## Worked example: the lattice parameter c and formation energy of crystals of space group P-42m that contain selenium

We begin with a table of 6 crystals of space group P-42m that contain selenium. It shows the lattice parameter c and formation energy of each crystal, calculated in Quantum ESPRESSO with PBE. Calculations of this kind do not tell us whether all of these crystals can actually be made. Some of them exist only on paper.

| crystal | c (Å) | formation energy (eV/atom) |
|---|---|---|
| Y4P2SeS2 | 6.46 | -1.322 |
| Zn2CdHgSe4 | 6.04 | -0.540 |
| MgZn2CdSe4 | 5.97 | -0.805 |
| Cu2AuAsSe4 | 5.68 | -0.062 |
| Zr3HfSe8 | 6.64 | -1.084 |
| Y4P2Se2S | 6.54 | -1.270 |

Of the crystals in the table, Zr3HfSe8 has the largest lattice parameter c, 6.64 Å, and Cu2AuAsSe4 has the smallest, 5.68 Å. Broadly speaking, the lattice parameter c decreases as the formation energy increases in this set, so that a higher formation energy generally means a smaller lattice parameter c. The tendency does not hold for every pair. Compare Zr3HfSe8 and Y4P2SeS2: Zr3HfSe8 has the higher formation energy (-1.084 eV/atom against -1.322 eV/atom), while its lattice parameter c is larger (6.64 Å against 6.46 Å).